The densities of states near the Fermi level given here for 11 crystals of space group Imm2 were obtained by calculation, with LDA as the method and GPAW as the code. A prior relaxation with PBE provided the crystal structures on which these calculations are based. The mean atomic mass listed here is derived from the formula, not computed by the workflow.

| crystal | mean atomic mass (u) | DOS within 0.2 eV of the Fermi level (states/eV per atom) |
|---|---|---|
| CuAuSn2 | 124.5 | 0.342 |
| SrTiGa2Pt2 | 110.8 | 0.693 |
| TaNbAsP | 94.9 | 0.173 |
| Cd6SiGeO2 | 80.7 | 0.211 |
| ZrHf3TiN5 | 74.5 | 0.346 |
| Ga3SbPN | 62.7 | 0.218 |
| Ti3Nb | 59.1 | 1.339 |
| SrAl2Ga2 | 56.2 | 0.240 |
| CoNiPtSi6 | 53.5 | 0.172 |
| CaZn2Si2 | 45.4 | 0.252 |
| TiNbVN3 | 39.0 | 0.590 |

In this table, mean atomic mass and density of states near the Fermi level show no clear relation to each other. A mean density of states near the Fermi level of 0.742 states/eV per atom is found for the 4 crystals that contain titanium, and one of 0.230 states/eV per atom for the remaining crystals.